Calculations with HSE06, carried out in the unnamed plane-wave code, provided the band gaps of the 8 crystals of space group I4_1md that contain oxygen given in the table. All calculations were performed on structures previously relaxed with r2SCAN. The column for the mean atomic mass contains no calculated results, since this quantity is determined by the formula.

| crystal | mean atomic mass (u) | band gap (eV) |
|---|---|---|
| ZrTiO4 | 34 | 3.9 |
| NbVO4 | 35 | 2.3 |
| Ti4CO | 37 | 0.0 |
| TiSnO4 | 38 | 3.4 |
| GeSnO4 | 43 | 3.1 |
| HfTiO4 | 48 | 4.0 |
| TiTaO4 | 49 | 1.7 |
| TaCrO4 | 49 | 3.7 |

The band gap does not follow the mean atomic mass in any clear way for these crystals. With 4.0 eV, HfTiO4 has the largest band gap of all crystals in the table, whereas the band gap of Ti4CO is smallest, at 0.0 eV.